Below are 9 crystals that contain fluorine. Their density and mean nearest-neighbour distance come from calculations with PET-OMat-S+D3(BJ), run in UPET 0.3.1. The mean atomic mass follows from the formula alone. No calculation of the crystal is needed for it.

| crystal | density (g/cm³) | mean nearest-neighbour distance (Å) | mean atomic mass (u) |
|---|---|---|---|
| H3C8NOF2 (P2_1/c) | 1.8 | 1.23 | 11.1 |
| KSrCO3F (P-6m2) | 3.0 | 1.84 | 29.4 |
| RbAlF4 (P4/mbm) | 3.7 | 2.00 | 31.4 |
| CsLiCoF4 (P4/mmm) | 3.9 | 2.18 | 39.3 |
| ZnHgF4 (I4_1/amd) | 7.4 | 2.26 | 57.0 |
| LaSF (P4/nmm) | 5.6 | 2.69 | 63.3 |
| MgAu2F12 (P-4m2) | 4.6 | 1.96 | 43.1 |
| MgZnF4 (I4_1/amd) | 4.4 | 2.16 | 27.6 |
| SnF4 (P2/c) | 4.5 | 1.98 | 38.9 |

The density is highest for ZnHgF4 (7.4 g/cm³) and lowest for H3C8NOF2 (1.8 g/cm³). For most crystals here, the mean atomic mass and the density change in the same direction. A higher mean atomic mass usually comes with a higher density. The tendency does not hold everywhere. Take RbAlF4 and MgZnF4. The mean atomic mass of RbAlF4 is 31.4 u and that of MgZnF4 is 27.6 u, so RbAlF4 has the higher mean atomic mass. Even so, the density of RbAlF4 is lower than that of MgZnF4, 3.7 g/cm³ compared with 4.4 g/cm³. The atoms of RbAlF4 are heavier than those of MgZnF4, yet RbAlF4 is the less dense of the two. The reason is that they take up more room, 14.08 Å³ per atom against 10.47 Å³. Density is the mean atomic mass divided by the volume per atom, so the extra room more than makes up for the heavier atoms.